Surface energy and mean nearest-neighbour distance of films that contain tellurium: calculated values

The table lists the surface energy and mean nearest-neighbour distance of 7 films that contain tellurium, calculated with bond-order in LAMMPS.

<table>
<tr><th>crystal</th><th>crystal structure</th><th>film</th><th>surface energy (J/m²)</th><th>mean nearest-neighbour distance (Å)</th></tr>
<tr><td>ZnTe(110)</td><td>zinc blende</td><td>10.7 Å</td><td>0.74</td><td>2.60</td></tr>
<tr><td>Cd2TeSe(100)</td><td>Pmn2_1</td><td>8.9 Å</td><td>0.64</td><td>2.65</td></tr>
<tr><td>ZnCdTe2(010)</td><td>Cm</td><td>11.1 Å</td><td>0.65</td><td>2.66</td></tr>
<tr><td>Cd3Te2Se(010)</td><td>Imm2</td><td>20.2 Å</td><td>0.59</td><td>2.68</td></tr>
<tr><td>ZnCd2Te3(100)</td><td>I-4m2</td><td>9.1 Å</td><td>0.62</td><td>2.70</td></tr>
<tr><td>ZnCd4Te5(11-20)</td><td>R3m</td><td>9.1 Å</td><td>0.58</td><td>2.74</td></tr>
<tr><td>CdTe(110)</td><td>zinc blende</td><td>11.5 Å</td><td>0.57</td><td>2.80</td></tr>
</table>

CdTe(110) has the largest mean nearest-neighbour distance in the table, 2.80 Å, and ZnTe(110) the smallest, 2.60 Å. Sorting by surface energy shows a tendency: a higher surface energy is usually paired with a smaller mean nearest-neighbour distance. ZnCdTe2(010) departs from the tendency relative to Cd2TeSe(100): a higher surface energy (0.65 J/m² against 0.64 J/m²) with a larger mean nearest-neighbour distance (2.66 Å against 2.65 Å).